Calculated formation energy and mean nearest-neighbour distance for crystals that contain copper

We calculated the formation energy and mean nearest-neighbour distance of 11 crystals that contain copper with PET-MAD-S 1.6, using UPET 0.3.1. The results are shown in the table below.

```
crystal             formation energy (eV/atom)  mean nearest-neighbour distance (Å)
Cu2AgSn (Pmmn)                            0.07                                 2.70
CuAu2Sn (P4mm)                            0.04                                 2.68
CuPd2Bi (P-6m2)                           0.00                                 2.66
Cu3Au2PdSn6 (R3)                         −0.12                                 2.62
CuW (P4/nmm)                              0.31                                 2.59
Al4CuRu (Cmmm)                           −0.36                                 2.57
CdCu2 (I4/mmm)                            0.05                                 2.56
In2Cu2Te3S (C2)                          −0.42                                 2.47
HfTiZn2Cu4Se8 (C2)                       −0.73                                 2.43
Cu2BrCl (P3m1)                           −0.48                                 2.35
LiCuH2 (P4/mmm)                          −0.13                                 1.92
```

Among these crystals, the mean nearest-neighbour distance is largest for Cu2AgSn, where it reaches 2.70 Å. It is smallest for LiCuH2, at 1.92 Å. As a rule, crystals with a larger mean nearest-neighbour distance also have a higher formation energy, though the rule does not hold in every case. We can see an exception when we compare CuAu2Sn with CuW. CuAu2Sn has the larger mean nearest-neighbour distance (2.68 Å against 2.59 Å), and yet its formation energy of 0.04 eV/atom is lower than the 0.31 eV/atom of CuW. Let us look at one more case that does not follow the pattern. For Cu3Au2PdSn6 the mean nearest-neighbour distance is 2.62 Å and for CdCu2 it is 2.56 Å, so Cu3Au2PdSn6 has the larger mean nearest-neighbour distance. Even so, its formation energy of −0.12 eV/atom is lower than the value of 0.05 eV/atom for CdCu2. It is instructive to compare CuW with Al4CuRu. Their mean nearest-neighbour distance is almost the same (2.59 Å and 2.57 Å), yet the formation energy is 0.31 eV/atom for CuW and −0.36 eV/atom for Al4CuRu.

Calculations of this kind do not tell us whether all of these crystals can actually be made. Some of them exist only on paper.